The table lists the calculated band gap and volume per atom of 15 crystals of three elements, obtained at the PW91 level with GPAW 26.7.0.

| crystal | structure | band gap (eV) | volume per atom (Å³) |
|---|---|---|---|
| CsLi3S2 | P-3m1 | 2.7 | 33.93 |
| Pb4TeS3 | Pm-3m | 0.2 | 29.26 |
| In2SbN | P-4m2 | 0.0 | 24.58 |
| Si3Ge4Sn | P-43m | 0.2 | 23.77 |
| Si2Ge3C | I-4m2 | 0.0 | 18.58 |
| Si4Ge3C | P-43m | 0.0 | 18.56 |
| TiTaGe2 | Pmm2 | 0.0 | 16.66 |
| TiAlSi | Fdd2 | 0.0 | 15.46 |
| AlNiAg | I4mm | 0.0 | 14.21 |
| AlIn2N3 | I-4m2 | 0.4 | 13.97 |
| ZrSiC2 | P6_3mc | 0.7 | 13.46 |
| Al2CoRu | Heusler | 0.0 | 12.68 |
| VCr3Si4 | R3 | 0.0 | 12.47 |
| MgZnO2 | Pmc2_1 | 2.1 | 12.18 |
| AlBN2 | R3m | 3.2 | 8.36 |

No crystal in the table exceeded the volume per atom of CsLi3S2, which came to 33.93 Å³, and none fell below the 8.36 Å³ of AlBN2. There was no obvious pattern connecting the volume per atom to the band gap in this set. The 5 crystals that contain aluminium had a mean volume per atom of 12.94 Å³, the rest one of 20.34 Å³.